## Crystals that contain germanium and their band gaps

This table contains 13 crystals that contain germanium. Their band gaps were computed with WC in ABINIT. The geometries were taken from an earlier relaxation with PBEsol. The mean atomic mass follows from the composition and is therefore not a calculated result.

| crystal | structure | band gap (eV) | mean atomic mass (u) |
|---|---|---|---|
| GeO2 | P3_221 | 3.39 | 35 |
| ScTaGeO | P-6m2 | 0.00 | 79 |
| SiGe | P3m1 | 0.50 | 50 |
| ZnGeBi2O6 | R3 | 3.02 | 65 |
| GeSnPb2 | P-4m2 | 0.00 | 151 |
| Ge2SiN4 | Imma | 2.33 | 33 |
| Ge3N4 | Fd-3m | 2.15 | 39 |
| Si4Ge3Sn | P3m1 | 0.00 | 56 |
| GeC | wurtzite | 2.25 | 42 |
| Ge3N4 | P6_3/m | 2.12 | 39 |
| CsRbGeI3Br3 | C2 | 0.00 | 101 |
| GeO2 | rutile | 1.51 | 35 |
| InNi2Au2Pd2Ge | P3m1 | 0.00 | 114 |

In most cases, the mean atomic mass is lower where the band gap is larger. An exception is formed by ZnGeBi2O6 and GeO2 (rutile): ZnGeBi2O6 has the larger band gap (3.02 eV against 1.51 eV), yet its mean atomic mass is higher (65 u against 35 u). The mean band gap is 2.20 eV among the 3 crystals that contain nitrogen and 1.07 eV among the others.